### The volume per atom and density of crystals that contain palladium

Below, 9 crystals that contain palladium are compared by their volume per atom and density, each calculated with LDA as implemented in Quantum ESPRESSO 7.5. The volumes calculated with LDA tend to be slightly smaller than measured values, so the densities are slightly overestimated.

```
crystal,volume per atom (Å³),density (g/cm³)
CuPd (CsCl type),12.59,11.21
LaPd3 (Cu3Au type),17.43,10.91
In3Pd2 (P-3m1),18.96,9.76
Cu2PdPtO4 (P2/m),10.57,9.67
NiPdSi (half-Heusler),13.73,7.79
ScPd (CsCl type),16.81,7.47
Mg2AgPdSb2 (P-4m2),20.82,6.73
Sc2NiPd (Heusler),15.81,6.70
SrPd2O6 (P-31m),13.23,5.53
```

- Of all entries, CuPd shows the highest density, 11.21 g/cm³, and SrPd2O6 the lowest, 5.53 g/cm³.
- We find no consistent pattern linking the volume per atom to the density in this table.
- In g/cm³, the density is 1.6605 times the mean atomic mass in u divided by the volume per atom in Å³.